The maximum atomic spin moment, band gap on the k-point mesh and volume per atom of 8 crystals of space group C2/m were calculated with PBE+U in VASP and are gathered in the table that follows. Gaps under 0.1 eV are given as zero.

```
crystal	max. spin moment of an atom (μB)	gap on the k-point mesh (eV)	volume per atom (Å³)
CsCo2O3	2.7	0.6	18.1
La4CoO7	2.6	2.1	15.5
V4InO10	0.5	0.0	14.2
MnFe2F9	4.5	1.3	14.9
Ba2Mg2MnF10	4.7	4.8	14.3
Na3LiFe4O8	4.3	2.1	10.7
CaV4Fe3O12	3.7	0.8	10.5
Y5V2O12	0.6	0.7	13.0
```

At 4.7 μB, the maximum atomic spin moment of Ba2Mg2MnF10 is the largest listed, whereas that of V4InO10, at 0.5 μB, is the smallest. There is a broad tendency for the maximum atomic spin moment to follow the band gap on the k-point mesh, so that a larger band gap on the k-point mesh mostly comes with a larger maximum atomic spin moment.

Among the crystals that break the pattern are La4CoO7 and CaV4Fe3O12, where a larger band gap on the k-point mesh for La4CoO7 (2.1 eV against 0.8 eV) goes with a smaller maximum atomic spin moment (2.6 μB against 3.7 μB). Averaged over the 3 crystals that contain vanadium, the maximum atomic spin moment is 1.6 μB, against 3.8 μB for the rest.